The gap between filled and empty levels and distance to the site's neighbours given here for 11 point defects in crystals that contain gallium are calculated values, obtained with HSE06 in the unnamed code.

\begin{tabular}{lrrrr}
\hline
crystal & crystal structure & defect & gap between filled and empty levels (eV) & mean distance to neighbours (Å) \\
\hline
Ga2O3 & C2/m & Se-doped, cell of 40 atoms & 0.00 & 2.0938 \\
ZnGaNO & Pca2\_1 & Se-doped, cell of 32 atoms & 0.00 & 2.3760 \\
GaCd2AgTe4 & I-42m & Al-doped, cell of 32 atoms & 1.43 & 2.6325 \\
Ga5InBAs7 & R3m & 5\% Be & 0.00 & 2.2830 \\
GaAgO2 & R-3m & 7.69\% Hg & 0.00 & 2.2052 \\
Ga3InP4 & Amm2 & Zn-doped, cell of 32 atoms & 0.00 & 2.3561 \\
NbGaO4 & P2/c & Ta-doped, cell of 48 atoms & 4.78 & 1.9903 \\
LaGaS2O & Pbcm & As-doped, cell of 40 atoms & 1.12 & 2.3375 \\
Ca2Ga2O5 & Ima2 & S-doped, cell of 36 atoms & 3.37 & 2.2615 \\
GaInCuAgTe4 & I-4 & 12.5\% Hg & 0.00 & 2.7996 \\
GaHgSbTe & R3m & 12.5\% Se & 0.22 & 2.6800 \\
\hline
\end{tabular}

No clear relation between the gap between filled and empty levels and the distance to the site's neighbours is apparent in this table. For the 3 crystals that contain tellurium, the mean distance to the site's neighbours amounts to 2.7040 Å. For all others it is 2.2379 Å. The distance to the site's neighbours ranges from 1.9903 Å for Ta-doped NbGaO4 to 2.7996 Å for GaInCuAgTe4 with 12.5% Hg.